The following table gives bulk modulus and elastic constant C44 for 13 crystals that contain tantalum, as calculated by UPET 0.3.1 at the PET-OMAD-S level.

```
crystal,bulk modulus (GPa),C44 (GPa)
Ta2Nb3As5 (R-3m),152.1,88.3
Ti3Ta3Si2B (P-62m),171.2,98.5
ZrTa2MoC2 (P3m1),207.6,47.6
Ta4B3 (R3m),220.2,45.5
Ta3Al4C6 (R-3m),220.6,145.4
Zr2TaC3 (I4/mmm),234.9,125.2
TaB (rock salt),242.0,140.2
TaW2 (I4/mmm),250.7,99.2
ZrTaC2 (P4/mmm),261.8,125.8
ZrTaN2 (P-6m2),268.5,138.4
TaVN2 (P321),295.6,186.5
Ta4NbWC6 (P3m1),308.6,199.4
Ta2V2CN3 (P-6m2),314.4,207.9
```

Elastic constant C44 and bulk modulus tend to rise together across the table. Ta3Al4C6 departs from the tendency relative to TaW2: elastic constant C44 145.4 GPa against 99.2 GPa, bulk modulus 220.6 GPa against 250.7 GPa. Its bulk modulus is thus lower although its elastic constant C44 is higher. The highest elastic constant C44 in the table is that of Ta2V2CN3 (207.9 GPa), the lowest that of Ta4B3 (45.5 GPa).